Each row of the table is one of 16 films that contain aluminium, and the columns give the mean nearest-neighbour distance and surface energy. These values were obtained by calculation with PET-MAD-S 1.6 in UPET.

```
crystal           crystal structure    film  mean nearest-neighbour distance (Å)  surface energy (J/m²)
AlGaPN(11-20)                  P3m1   8.7 Å                                 1.99                  0.420
AlInAsP(11-20)                 P3m1   6.2 Å                                 2.42                  0.698
Al3GaAs3P(11-20)                R3m   6.0 Å                                 2.40                  0.874
Al3Cu2(010)                    C2/m   4.4 Å                                 2.55                  1.404
AlIn3N4(11-20)                 P3m1   8.6 Å                                 2.01                  1.405
MgAl2Cu(001)                   Cmcm  10.6 Å                                 2.51                  1.558
YScAlN3(11-20)                 P3m1   9.6 Å                                 2.05                  2.044
GaAlN2(11-20)                  P3m1   6.3 Å                                 1.84                  2.160
Al5W(10-10)                  P6_322   8.5 Å                                 2.66                  2.206
YSc2AlN4(11-20)                 R3m   6.3 Å                                 2.01                  2.208
V2Al5(100)                   P4/mbm  13.4 Å                                 2.62                  2.210
AlCoO3(11-20)                   R-3   4.8 Å                                 1.81                  2.243
KAlMo2O8(10-10)               P-3m1   4.9 Å                                 1.80                  2.254
AlN(110)                zinc blende   7.7 Å                                 1.83                  2.498
TiAlRu2(110)                Heusler   6.4 Å                                 2.55                  2.776
TiTaAlC(11-20)                  R3m   4.6 Å                                 2.23                  2.832
```

The mean nearest-neighbour distance and the surface energy do not follow each other in any clear way across these crystals. Averaged over the 3 crystals that contain phosphorus, the surface energy is 0.664 J/m², compared with 2.138 J/m² for the remaining crystals.